For 15 crystals of four elements, the formation energies were calculated with RPA@r2SCAN, using VASP 6.6.1, and are collected in the table that follows. The geometries were not optimized anew: they had been relaxed beforehand with r2SCAN. The mean atomic mass requires no calculation of the kind described above, since it is fixed by the formula.

| crystal | formation energy (eV/atom) | mean atomic mass (u) |
|---|---|---|
| Ba2SiGeN4 (I-4) | -0.876 | 54 |
| Mg2GaIn3O8 (R-3m) | -2.212 | 42 |
| TaNbVN3 (P-6) | -1.106 | 61 |
| Al4SeC2S (I-4) | -0.753 | 30 |
| VWSiC (Pmm2) | -0.039 | 69 |
| Ca2SiGeN4 (I-4) | -1.033 | 30 |
| Mg2SiGeN4 (I-4) | -0.983 | 26 |
| Sr2SiGeN4 (I-4) | -0.963 | 41 |
| K2TaNbO6 (P4/mmm) | -2.778 | 45 |
| ZnGa2SiN4 (I-42m) | -0.769 | 36 |
| ZnBiAsSe (R3m) | -0.306 | 107 |
| Y2TaN3O (Immm) | -1.865 | 60 |
| CuSiSbS (R3m) | -0.274 | 61 |
| Zn2SiSnO6 (R3) | -2.074 | 37 |
| Ba2HfTiO6 (Fm-3m) | -3.513 | 60 |

Of the crystals in the table, VWSiC has the highest formation energy, at -0.039 eV/atom, and Ba2HfTiO6 the lowest, at -3.513 eV/atom. No consistent connection between the mean atomic mass and the formation energy can be discerned in these data. Grouping the table, we obtain a mean formation energy of -2.488 eV/atom for the 5 crystals that contain oxygen and of -0.710 eV/atom for all others.